## Table of elastic constant C11 and mean nearest-neighbour distance for crystals of four elements

Each row gives one of 6 crystals of four elements, with the elastic constant C11 and mean nearest-neighbour distance calculated with LDA in CP2K.

```
crystal	C11 (GPa)	mean nearest-neighbour distance (Å)
GaTlTeSe (R3m)	70.18	2.641
AlGaIn2Sb4 (R3m)	87.92	2.675
Al2GaBiAs2 (P3m1)	112.64	2.481
Ca6BiSbN2 (Fm-3m)	136.52	2.590
Ga2InBiO6 (P-3m1)	241.46	2.001
AlGaIn2O6 (P-6m2)	303.75	1.950
```

Where the elastic constant C11 is higher, the mean nearest-neighbour distance is usually smaller. AlGaIn2Sb4 runs against this: its elastic constant C11 is higher than that of GaTlTeSe (87.92 GPa against 70.18 GPa), yet its mean nearest-neighbour distance is larger (2.675 Å against 2.641 Å). Of the crystals listed, AlGaIn2Sb4 has the largest mean nearest-neighbour distance, at 2.675 Å, and AlGaIn2O6 the smallest, at 1.950 Å. These calculations say nothing about whether every crystal listed can be made, and some are known only on paper.